Calculated values of maximum atomic spin moment and gap between filled and empty levels are given below for 12 point defects in crystals that contain oxygen. All calculations used DD-RSH-CAM and were run in VASP. The geometries used here are those obtained from an earlier relaxation with r2SCAN.

| crystal | crystal structure | defect | max. spin moment of an atom (μB) | gap between filled and empty levels (eV) |
|---|---|---|---|---|
| In2Si2O7 | Fd-3m | Zn-doped, cell of 44 atoms | 0.21 | 0.0 |
| Mg2SiO4 | Cmc2_1 | Sb-doped, cell of 42 atoms | 0.33 | 3.2 |
| Al2O3 | R-3c | Mn-doped, cell of 40 atoms | 3.85 | 6.3 |
| LiNbO3 | R3c | Cr-doped, cell of 40 atoms | 1.32 | 3.6 |
| HfO2 | P2_1/c | Cd-doped, cell of 24 atoms | 0.70 | 2.2 |
| Ta2O5 | C2/c | H interstitial, cell of 29 atoms | 0.54 | 1.1 |
| In2CdO4 | spinel | 6.25% Mg | 0.15 | 1.3 |
| MgO | rock salt | As-doped, cell of 54 atoms | 0.40 | 2.2 |
| La3SO3 | R-3 | Sb-doped, cell of 28 atoms | 0.03 | 0.6 |
| LiTaO3 | R3c | Al-doped, cell of 40 atoms | 0.58 | 2.4 |
| LaGaO3 | R-3c | Hg-doped, cell of 30 atoms | 0.14 | 0.0 |
| TiO2 | Pnma | P-doped, cell of 24 atoms | 0.39 | 1.6 |

For maximum atomic spin moment, the extremes are Mn-doped Al2O3 at 3.85 μB and Sb-doped La3SO3 at 0.03 μB, the former being the largest and the latter the smallest in the table. The data suggest that the gap between filled and empty levels is generally larger for crystals with a larger maximum atomic spin moment. This does not hold for every pair. The H interstitial in Ta2O5 has the larger maximum atomic spin moment (0.54 μB against 0.33 μB for Sb-doped Mg2SiO4), yet its gap between filled and empty levels is smaller: 1.1 eV against 3.2 eV.